## Computed formation energy and minimum direct gap of selected crystals of three elements

For this report I calculated the formation energy and minimum direct gap of 11 crystals of three elements, using PBE in SIESTA, and the results are gathered in the table below.

| crystal | formation energy (eV/atom) | minimum direct gap (eV) |
|---|---|---|
| CaZn2As2 (P-3m1) | -0.674 | 0.548 |
| Ga4AsP3 (P3m1) | -0.386 | 0.918 |
| MgZn4O5 (Imm2) | -1.818 | 1.191 |
| Si3SnO8 (Fmm2) | -2.222 | 3.071 |
| HfCdO3 (Cm) | -2.447 | 2.197 |
| ZrTiO4 (P-4m2) | -3.275 | 2.382 |
| Na3NbO8 (I-42m) | -1.395 | 2.691 |
| Ag2BrF (Pmmn) | -0.734 | 0.413 |
| Sn2SeS (Pmn2_1) | -0.490 | 1.018 |
| ZnIn2Se4 (I-4) | -0.618 | 0.970 |
| ScB3N4 (P3m1) | -0.986 | 1.922 |

On the whole, crystals with a larger minimum direct gap have a lower formation energy, although the pattern is not perfect. Sn2SeS and Ag2BrF are a case where the tendency fails, since Sn2SeS has the larger minimum direct gap (1.018 eV compared with 0.413 eV) but a formation energy that is higher (-0.490 eV/atom compared with -0.734 eV/atom).

Another case that does not fit is Si3SnO8 against ZrTiO4. Although Si3SnO8 has the larger minimum direct gap, at 3.071 eV rather than 2.382 eV, its formation energy of -2.222 eV/atom is higher than the -3.275 eV/atom calculated for ZrTiO4. Looking at the formation energy, the two ends of the range are Ga4AsP3 at -0.386 eV/atom and ZrTiO4 at -3.275 eV/atom. Averaged over the 5 crystals that contain oxygen, the formation energy is -2.231 eV/atom, compared with -0.648 eV/atom for the rest.